For this report, 7 crystals that contain gold were studied. Their density of states near the Fermi level and volume per atom, as calculated with PBE+D3 in GPAW, are shown in the table. The mean atomic mass is included for comparison. It is found from the formula rather than from the calculations.

| crystal | structure | mean atomic mass (u) | DOS within 0.2 eV of the Fermi level (states/eV per atom) | volume per atom (Å³) |
|---|---|---|---|---|
| AuSn2 | fluorite | 144.8 | 0.55 | 25.24 |
| AuSn | R-3m | 157.8 | 0.42 | 22.48 |
| AuSn | NiAs type | 157.8 | 0.33 | 22.85 |
| InAgAu3 | P3m1 | 162.7 | 0.33 | 20.39 |
| Ga2Au | antifluorite | 112.1 | 0.31 | 19.08 |
| ZnAu | R-3m | 131.2 | 0.30 | 15.87 |
| InAuO | Cmme | 109.3 | 0.07 | 21.15 |

As a rough trend, the density of states near the Fermi level is higher for crystals whose volume per atom is larger. InAuO and Ga2Au go against this tendency. InAuO has the larger volume per atom of the two (21.15 Å³ against 19.08 Å³), but its density of states near the Fermi level (0.07 states/eV per atom) is lower than that of Ga2Au (0.31 states/eV per atom). The largest volume per atom is found for AuSn2 and the smallest for ZnAu, with values of 25.24 Å³ and 15.87 Å³.